This table covers 18 crystals of space group Fd-3m. For each, it gives the maximum atomic spin moment and formation energy. We calculated them with PBE in VASP. Whether every crystal here can be made is not shown by these calculations. Some have only been described on paper.

<table>
<tr><th>crystal</th><th>max. spin moment of an atom (μB)</th><th>formation energy (eV/atom)</th></tr>
<tr><td>Ni3O4</td><td>0.38</td><td>-0.809</td></tr>
<tr><td>Ta3Ga2NiB</td><td>0.00</td><td>-0.466</td></tr>
<tr><td>V3Al2CoB</td><td>0.00</td><td>-0.411</td></tr>
<tr><td>Ta3Co3C</td><td>0.91</td><td>-0.352</td></tr>
<tr><td>Nb4Ni2C</td><td>0.00</td><td>-0.348</td></tr>
<tr><td>Zn3Ni2Si</td><td>0.00</td><td>-0.327</td></tr>
<tr><td>V3Fe2Si</td><td>0.13</td><td>-0.309</td></tr>
<tr><td>V6Co6C</td><td>0.00</td><td>-0.193</td></tr>
<tr><td>Nb4Co2B</td><td>0.62</td><td>-0.177</td></tr>
<tr><td>Ta4Cr2B</td><td>0.01</td><td>-0.137</td></tr>
<tr><td>Mg2Mn6Pt4Si</td><td>3.93</td><td>-0.136</td></tr>
<tr><td>Zn6Co7Ge2</td><td>0.53</td><td>-0.046</td></tr>
<tr><td>Fe4Co2Mo6B</td><td>0.27</td><td>-0.044</td></tr>
<tr><td>FeNi2W3B</td><td>1.59</td><td>-0.036</td></tr>
<tr><td>Co3W3C</td><td>1.06</td><td>-0.015</td></tr>
<tr><td>Cr4Pt2B</td><td>2.15</td><td>0.028</td></tr>
<tr><td>Li2Co3CuB</td><td>0.93</td><td>0.075</td></tr>
<tr><td>Mg8Fe4B</td><td>2.13</td><td>0.168</td></tr>
</table>

The mean maximum atomic spin moment is 0.04 μB for the 3 crystals that contain vanadium. It is 0.97 μB for the remaining ones. The maximum atomic spin moment and the formation energy tend to rise together. A larger maximum atomic spin moment usually goes with a higher formation energy. Ni3O4 and V6Co6C go against this trend. Ni3O4 has the larger maximum atomic spin moment of the two, 0.38 μB against 0.00 μB. Yet its formation energy is lower: -0.809 eV/atom against -0.193 eV/atom.